Calculated with r2SCAN in VASP, the mean nearest-neighbour distance and formation energy of 8 crystals that contain aluminium are collected in the table below.

\begin{tabular}{lrr}
\hline
crystal & mean nearest-neighbour distance (Å) & formation energy (eV/atom) \\
\hline
YAlO3 (R-3c) & 1.959 & -3.679 \\
Zr3HfAlN3 (P-6m2) & 2.345 & -1.634 \\
YScAlN3 (Amm2) & 2.126 & -1.608 \\
Al2CoRu (P4/mmm) & 2.509 & -0.638 \\
AlGaRu (Fdd2) & 2.562 & -0.630 \\
Al3Rh (R-3m) & 2.603 & -0.433 \\
Al6Sb3As2P (Pm) & 2.506 & -0.409 \\
Ti2AlCu (I4/mmm) & 2.767 & -0.256 \\
\hline
\end{tabular}

Ti2AlCu has the highest formation energy, -0.256 eV/atom, while YAlO3 has the lowest, -3.679 eV/atom. Crystals with a larger mean nearest-neighbour distance mostly have a higher formation energy as well. The tendency fails for AlGaRu and Al6Sb3As2P. Although AlGaRu has the larger mean nearest-neighbour distance, 2.562 Å against 2.506 Å, its formation energy of -0.630 eV/atom is lower than the -0.409 eV/atom of Al6Sb3As2P.